**Results for single layers: calculated ionisation energy and mean nearest-neighbour distance**

Calculations with PBE+D3(BJ) in VASP provided the ionisation energy and mean nearest-neighbour distance of 8 single layers, which are presented in the following table.

```
crystal   ionisation energy (eV)  mean nearest-neighbour distance (Å)
As                         4.085                                 2.47
WMoTe4                     4.744                                 2.74
Sb4Te5Se                   4.867                                 2.99
HfIN                       4.968                                 2.44
NiI2                       5.113                                 2.72
InAgI4                     5.552                                 2.94
SnPb3I8                    5.981                                 3.22
CdF2                       8.851                                 2.28
```

No consistent tendency in the ionisation energy can be read from the mean nearest-neighbour distance for this set of crystals. With an ionisation energy of 8.851 eV, CdF2 stands at the top of the set. As stands at the bottom, with 4.085 eV.